Using MACE with MACE-MPA-0, I obtained the Young's modulus, transverse speed of sound, elastic constant C12 and density of 8 crystals that contain cobalt, listed in the table below.

```
crystal,structure,Young's modulus (GPa),transverse speed of sound (km/s),C12 (GPa),density (g/cm³)
Co2NiRuSi4,R-3m,100.5,2.21,197.9,7.2
CoCuPtMo9,P4mm,130.8,2.06,207.0,11.0
Ti3CoRuMo,P4mm,165.4,2.85,122.6,7.6
TiAlCo4,F-43m,192.1,3.19,155.6,7.1
MgCo3C,Pm-3m,205.5,3.47,99.4,6.6
AlCo2Rh,R-3m,220.3,3.22,110.7,8.2
Al5Co2PtRu2,P4mm,255.1,3.47,136.9,8.3
MnCoNi6,P4/mmm,256.7,3.41,152.8,8.6
```

The transverse speed of sound and the Young's modulus mostly rise together in this table: a higher transverse speed of sound usually goes with a higher Young's modulus. The tendency does not hold for MgCo3C and MnCoNi6. The transverse speed of sound of MgCo3C is higher (3.47 km/s, against 3.41 km/s for MnCoNi6). Its Young's modulus is lower (205.5 GPa, against 256.7 GPa). The mean transverse speed of sound is 3.29 km/s among the 3 crystals that contain aluminium and 2.80 km/s among the others.